Calculated work function, surface energy and mean nearest-neighbour distance of films with (010) faces

The table below lists the work function, surface energy and mean nearest-neighbour distance of 6 films with (010) faces, all calculated with r2SCAN+D3(BJ) in the unnamed plane-wave code.

```
crystal         crystal structure    film  work function (eV)  surface energy (J/m²)  mean nearest-neighbour distance (Å)
Sc4AlGaN6(010)               C2/m   4.6 Å               3.051                  3.514                                 2.09
HfTaNbC3(010)                Imm2   4.5 Å               3.096                  2.235                                 2.17
ZnP2(010)                  Pna2_1  10.2 Å               4.817                  1.440                                 2.22
TiSi2(010)                   Fddd  10.2 Å               4.683                  2.423                                 2.49
ZrTiSi2(010)               Pmn2_1  20.1 Å               2.514                  2.945                                 2.51
Nb2As3P(010)                   Cm  10.0 Å               4.491                  2.044                                 2.53
```

Looking down the surface energy column, the values run from 1.440 J/m² for ZnP2(010) up to 3.514 J/m² for Sc4AlGaN6(010). As a general tendency, where the surface energy is higher, the work function is smaller. Compare Sc4AlGaN6(010) with ZrTiSi2(010). The surface energy of Sc4AlGaN6(010) is higher (3.514 J/m² against 2.945 J/m²), while its work function is larger (3.051 eV against 2.514 eV).